The table below gives the elastic constant C12 and transverse speed of sound of 8 crystals of three elements, all calculated with PET-OMat-S in UPET 0.3.1.

<table>
<tr><th>crystal</th><th>structure</th><th>C12 (GPa)</th><th>transverse speed of sound (km/s)</th></tr>
<tr><td>Al4Ni3Rh</td><td>P4/mmm</td><td>159.26</td><td>3.1</td></tr>
<tr><td>PbAs2O6</td><td>P-31m</td><td>101.76</td><td>3.0</td></tr>
<tr><td>Al2NiCu</td><td>P-6m2</td><td>84.65</td><td>3.5</td></tr>
<tr><td>Al2Ni5Pd</td><td>I4/mmm</td><td>80.41</td><td>3.1</td></tr>
<tr><td>Al10CuW</td><td>R-3</td><td>77.62</td><td>2.6</td></tr>
<tr><td>ZnSnN2</td><td>P-4m2</td><td>49.16</td><td>3.3</td></tr>
<tr><td>Hg5Te4S</td><td>I4/mmm</td><td>37.29</td><td>1.3</td></tr>
<tr><td>Cr2AlN</td><td>P6_3/mmc</td><td>20.62</td><td>3.5</td></tr>
</table>

As far as this table goes, knowing the elastic constant C12 of a crystal tells you little about its transverse speed of sound. If you take the 3 crystals that contain nickel, their mean elastic constant C12 comes to 108.11 GPa, against 57.29 GPa for the remainder.